Gathered in the table are 8 films that contain gallium, together with their ionisation energy, electron affinity and band gap as calculated with GPAW using PW91. The crystal structures used here had previously been relaxed with PBEsol.

```
crystal             crystal structure    film  ionisation energy (eV)  electron affinity (eV)  band gap (eV)
LiGaO2(100)                    Pna2_1   5.4 Å                    5.97                     2.6          3.418
GaPO4(100)                        I-4   7.4 Å                    8.62                     5.4          3.246
Ga2O3(100)                       C2/m  17.9 Å                    7.10                     4.8          2.281
Ga2PN(100)                     Pmn2_1   7.0 Å                    5.61                     3.6          1.966
AlGa2InS6(010)                     Cm   3.7 Å                    5.46                     3.9          1.515
GaInSb2(11-20)                   P3m1   8.9 Å                    4.80                     3.9          0.947
GaAlAs2(11-20)                    R3m  14.0 Å                    5.04                     4.2          0.818
Al2Ga3InSb6(10-10)               P31m   6.6 Å                    4.85                     4.3          0.551
```

On the whole, the ionisation energy and the band gap rise together: where the ionisation energy is higher, the band gap is usually larger too. One pair that goes against it is GaPO4(100) and LiGaO2(100). Although GaPO4(100) has the higher ionisation energy, 8.62 eV compared with 5.97 eV, its band gap of 3.246 eV is smaller than the 3.418 eV of LiGaO2(100). A mean band gap of 2.982 eV is found for the 3 crystals that contain oxygen, whereas the others reach an average of 1.159 eV. At one end of the range of band gaps stands LiGaO2(100) with 3.418 eV, at the other Al2Ga3InSb6(10-10) with 0.551 eV.